Maximum atomic spin moment, degree of spin polarisation near the Fermi level and density of states near the Fermi level of crystals that contain ruthenium

For 11 crystals that contain ruthenium, the maximum atomic spin moment, degree of spin polarisation near the Fermi level and density of states near the Fermi level were calculated with BLYP, using SIESTA 5.4.2. The results are given in the following table. The crystal structures had been relaxed beforehand with PBEsol.

```
crystal             max. spin moment of an atom (μB)  degree of spin polarisation (%)  DOS within 0.2 eV of the Fermi level (states/eV per atom)
BaSrRu2O6 (Fm-3m)                               1.07                              2.1                                                        0.5
SrCaRu2O6 (Fm-3m)                               1.11                              4.4                                                        0.5
Al3CoPtRu (P4mm)                                0.32                              4.6                                                        0.3
Co2NiRu (Cm)                                    1.27                              7.2                                                        1.4
SrRu2PbO6 (Fm-3m)                               1.12                              8.9                                                        0.5
CoIr2Ru2 (R3m)                                  1.29                              9.1                                                        1.1
Zr2VRu3Si3 (Amm2)                               0.92                             18.6                                                        0.6
CoNiRu2 (P3m1)                                  1.40                             19.1                                                        1.2
NbCo3Cu3Ru (P-4m2)                              1.26                             42.3                                                        1.0
CaZrRu2O6 (R32)                                 0.70                             53.8                                                        0.5
LaScRuBiO6 (R3)                                 0.69                             95.9                                                        0.4
```

Crystals with a larger maximum atomic spin moment generally also had a higher density of states near the Fermi level. A comparison of SrRu2PbO6 and Zr2VRu3Si3 gave a contrary result: SrRu2PbO6 had a larger maximum atomic spin moment (1.12 μB, against 0.92 μB for Zr2VRu3Si3), but its density of states near the Fermi level was lower (0.5 states/eV per atom, against 0.6 states/eV per atom). Of the crystals in the table, CoNiRu2 had the largest maximum atomic spin moment, at 1.40 μB, and Al3CoPtRu the smallest, at 0.32 μB. The calculations themselves did not show that all the crystals were attainable, and some were known only as theoretical structures.